Table of density of states near the Fermi level and substitution energy for point defects in crystals that contain titanium

This page lists the density of states near the Fermi level and substitution energy of 8 point defects in crystals that contain titanium. I calculated all values with PBEsol in GPAW.

```
crystal     crystal structure                      defect  DOS within 0.4 eV of the Fermi level (states/eV per atom)  substitution energy (eV)
TiAl2W3C2                P3m1  Ta-doped, cell of 32 atoms                                                       0.44                      -1.1
ZrTiSi2                Pmc2_1  As-doped, cell of 32 atoms                                                       0.38                       0.2
TiNiSi4                  R-3m  Ge-doped, cell of 24 atoms                                                       0.35                       0.3
TiSi2                    Cmcm  Ge-doped, cell of 30 atoms                                                       0.29                       0.3
Ti2Al9W                P4/mmm  Ta-doped, cell of 24 atoms                                                       0.60                       0.9
ZrTiSi2Ge2                 P2   W-doped, cell of 24 atoms                                                       0.30                       1.2
TiMoN2                  P-6m2   S-doped, cell of 36 atoms                                                       0.55                       2.9
TiTa3Al2C2               P3m1  Ge-doped, cell of 32 atoms                                                       0.38                       5.2
```

Between substitution energy and density of states near the Fermi level there is no clear pattern in this table. The 4 crystals that contain silicon have a mean density of states near the Fermi level of 0.33 states/eV per atom. The others average 0.49 states/eV per atom.

The defect energies assume neutral defects and atoms taken from or given to the pure elements.